### Calculated Fermi velocity and density of states near the Fermi level of crystals of the WC type

For 13 crystals of the WC type, the table gives the Fermi velocity and density of states near the Fermi level as LDA (VWN) calculations in FLEUR yield them. All calculations start from structures that PBEsol had already relaxed. The formula alone determines the mean atomic mass, so this column is not a calculated result.

```
crystal	mean atomic mass (u)	mean Fermi velocity (×10⁵ m/s)	DOS within 0.2 eV of the Fermi level (states/eV per atom)
WC	97.9	5.3	0.150
LuY	131.9	2.8	1.783
InAg	111.3	11.2	0.288
NbCu	78.2	5.1	0.788
WP	107.4	6.8	0.379
AlCu	45.3	8.5	0.242
LiPd	56.7	7.5	0.322
NiMo	77.3	4.5	0.963
BiP	120.0	8.2	0.481
TiCo	53.4	2.2	1.348
CuIr	127.9	3.0	1.186
AgMo	101.9	6.0	0.728
MoP	63.5	6.3	0.385
```

A higher density of states near the Fermi level usually goes with a lower Fermi velocity, although the trend is not strict. One exception involves BiP and WC. Although BiP has the higher density of states near the Fermi level, with 0.481 states/eV per atom against 0.150 states/eV per atom, its Fermi velocity of 8.2 ×10⁵ m/s is higher than that of WC, 5.3 ×10⁵ m/s. Of all entries, InAg shows the highest Fermi velocity (11.2 ×10⁵ m/s), while TiCo shows the lowest (2.2 ×10⁵ m/s).